# Volume per atom, minimum direct gap and density of crystals that contain zinc from calculation

We calculated the volume per atom, minimum direct gap and density of 12 crystals that contain zinc with PBEsol+D3(BJ), using SIESTA, and collect the results in the table below. The mean atomic mass listed in the table is not a calculated quantity but follows directly from the chemical formula.

```
crystal     structure  volume per atom (Å³)  minimum direct gap (eV)  density (g/cm³)  mean atomic mass (u)
ZnH2SO5           P-1                   9.2                    4.664              3.6                    20
Zn2Al2O5     P6_3/mmc                  10.1                    2.292              4.8                    29
ZnSnO3            R-3                  11.3                    1.401              6.8                    46
ZnCdS2O8         Amm2                  11.4                    3.879              4.5                    31
ZnO          wurtzite                  11.6                    0.970              5.8                    41
ZnO          P4_2/mnm                  12.1                    0.997              5.6                    41
Mg2ZnCdO4          Cm                  12.7                    1.383              4.8                    36
ZnHgF4           Cmmm                  13.9                    1.742              6.8                    57
Zn4SeS3            Pm                  19.4                    2.076              4.7                    55
ZnHgS2             Cm                  21.8                    0.711              6.3                    83
Zn4CdSe3S2      I-4m2                  22.0                    1.422              5.1                    67
MgZnSe2        P6_3mc                  24.1                    1.833              4.3                    62
```

For the majority of entries, a crystal whose minimum direct gap is larger than that of another has a lower density. This trend is not without exceptions. ZnHgF4 has a larger minimum direct gap than ZnO (P4_2/mnm) (1.742 eV against 0.997 eV), yet its density is higher (6.8 g/cm³ against 5.6 g/cm³). A further exception concerns ZnSnO3 and ZnO (wurtzite): ZnSnO3 has the larger minimum direct gap (1.401 eV against 0.970 eV), yet its density of 6.8 g/cm³ is higher than the 5.8 g/cm³ found for ZnO (wurtzite). For the 5 crystals that contain sulfur, we obtain a mean minimum direct gap of 2.550 eV, while the rest average 1.517 eV. The minimum direct gap of ZnSnO3 (1.401 eV) is close to that of Mg2ZnCdO4 (1.383 eV), while the density of ZnSnO3 (6.8 g/cm³) departs clearly from that of Mg2ZnCdO4 (4.8 g/cm³).